**Computed work function, band gap and surface energy: films that contain lithium**

The table lists work function, band gap and surface energy for 10 films that contain lithium, calculated with PBEsol in VASP 6.6.1.

| crystal | crystal structure | film | work function (eV) | band gap (eV) | surface energy (J/m²) |
|---|---|---|---|---|---|
| Na2Li4InSb(10-10) | R-3m | 6.9 Å | 3.136 | 0.0 | 0.62 |
| Li3Cd(110) | Fm-3m | 13.9 Å | 3.289 | 0.0 | 0.65 |
| Li2MgTl(110) | Heusler | 9.4 Å | 3.547 | 0.0 | 0.66 |
| Li3Ag2(110) | P4/mmm | 8.9 Å | 3.395 | 0.0 | 0.69 |
| LiGaAu(110) | half-Heusler | 14.9 Å | 3.354 | 0.0 | 0.70 |
| LiCd(10-10) | R-3m | 6.1 Å | 3.599 | 0.0 | 0.70 |
| Li2AlGa2As(11-20) | P3m1 | 6.4 Å | 4.234 | 0.0 | 0.73 |
| LiPd2Ge(110) | Heusler | 8.5 Å | 4.297 | 0.0 | 1.01 |
| LiLu2Pt(110) | Heusler | 9.6 Å | 3.375 | 0.0 | 1.17 |
| LiZn(111) | Fd-3m | 3.5 Å | 3.783 | 0.0 | 1.38 |

Crystals with a higher surface energy mostly have a larger work function as well. An exception: LiLu2Pt(110) has a higher surface energy than LiCd(10-10) (1.17 J/m² against 0.70 J/m²), while its work function is smaller (3.375 eV against 3.599 eV). The tendency also fails for LiGaAu(110) and Li2MgTl(110). With 0.70 J/m² against 0.66 J/m², LiGaAu(110) has the higher surface energy, while its work function is smaller: 3.354 eV against 3.547 eV.